**Band gap and electron affinity of films that contain magnesium**

The table listed the band gap and electron affinity of 8 films that contain magnesium, calculated with PBE in CP2K. The crystal structures had been relaxed beforehand with r2SCAN.

```
crystal          crystal structure    film  band gap (eV)  electron affinity (eV)
MgSiN2(11-20)                 R-3m   7.1 Å          1.363                     2.9
Sr2MgWO6(100)                 I4/m  11.1 Å          1.912                     3.5
MgCdS2(11-20)                 P3m1   6.1 Å          2.594                     3.7
MgTiO3(001)                   C2/m  19.1 Å          2.828                     3.7
MgTi2O5(001)                  Cmcm  10.0 Å          2.211                     3.9
CaMg2Sb2(10-11)              P-3m1  17.7 Å          1.026                     3.9
MgCdHg3S5(100)                Imm2   4.1 Å          1.615                     4.1
MgCd2S3(010)                  Imm2  18.4 Å          1.913                     4.4
```

No crystal in the table exceeded MgTiO3(001) in band gap, which came to 2.828 eV, and none fell below CaMg2Sb2(10-11), at 1.026 eV. Between the band gap and the electron affinity, the table revealed no consistent tendency.